Crystals of space group C222: calculated Young's modulus, bulk modulus and formation energy

The table below lists the Young's modulus, bulk modulus and formation energy of 12 crystals of space group C222, all of which were calculated with PET-OMat-S in UPET.

```
crystal	Young's modulus (GPa)	bulk modulus (GPa)	formation energy (eV/atom)
NiAgSn8	33.81	45	-0.05
Na4AuPd3Pb4	37.39	43	-0.28
NiAuSn8	42.38	49	-0.10
NiCuSn8	46.18	43	-0.05
CoNiSn8	73.73	53	-0.08
Al6BiSbAs4	84.16	57	-0.29
Hf3Si2Ge4	178.08	120	-0.42
Ti3MoN2	218.20	185	-1.10
Hf3TiSi8	218.85	132	-0.47
HfTi3Si8	238.35	135	-0.52
ZrTiNb2Si8	274.52	151	-0.54
Hf8C5N	307.21	198	-0.99
```

The values NiCuSn8 43 GPa, NiAgSn8 45 GPa, NiAuSn8 49 GPa show the bulk modulus rising with every step down the group of the one element that changes. As the formation energy becomes higher, the bulk modulus generally becomes lower, though a few crystals may depart from this pattern. The comparison between CoNiSn8 and Na4AuPd3Pb4 runs the other way. Although the formation energy of CoNiSn8 is higher, at -0.08 eV/atom against -0.28 eV/atom, its bulk modulus is higher, at 53 GPa against 43 GPa.